**Point defects in crystals that contain selenium: computed distance to the site's neighbours and maximum gap near the Fermi level**

We calculate the distance to the site's neighbours and maximum gap near the Fermi level of 13 point defects in crystals that contain selenium with PBE+D3(BJ), using the unnamed plane-wave code, and collect the results in the table below.

| crystal | crystal structure | defect | mean distance to neighbours (Å) | max. gap near the Fermi level (eV) |
|---|---|---|---|---|
| MoSe2 | R3m | 4.17% Cl, −0.75% biaxial strain in the (0001) plane | 2.47 | 0.739 |
| PtSnSeS3 | P3m1 | I-doped, −0.8% biaxial strain in the (0001) plane, cell of 24 atoms | 3.01 | 0.591 |
| ZrSeS | P3m1 | Cl-doped, cell of 27 atoms | 2.70 | 0.551 |
| Sb2TeSeS | P2/m | 6.25% Hg | 3.12 | 0.535 |
| MoSeS | P6_3mc | Nb-doped, cell of 24 atoms | 2.50 | 0.533 |
| ZrHfSe2S2 | P3m1 | 11.1% In, +2.4% biaxial strain in the (0001) plane | 2.72 | 0.498 |
| HfSnSe2S2 | P3m1 | I-doped, cell of 24 atoms | 2.95 | 0.489 |
| Mo4Se3S5 | P3m1 | Bi-doped, cell of 36 atoms | 2.89 | 0.469 |
| WSeS | P3m1 | P-doped, cell of 36 atoms | 2.43 | 0.426 |
| GaInSe2 | Pm | Cd-doped, cell of 32 atoms | 2.66 | 0.262 |
| Sb4Te3Se3 | Pm | Si-doped, cell of 40 atoms | 2.83 | 0.241 |
| Mo2TeSe3 | P3m1 | Sb-doped, −1.5% biaxial strain in the (0001) plane, cell of 24 atoms | 2.74 | 0.222 |
| HfSeS | Cm | 5.56% Sb | 2.87 | 0.212 |

For these crystals, knowing the maximum gap near the Fermi level tells us little about the distance to the site's neighbours. The distance to the site's neighbours is largest for Sb2TeSeS with 6.25% Hg, at 3.12 Å, and smallest for P-doped WSeS, at 2.43 Å.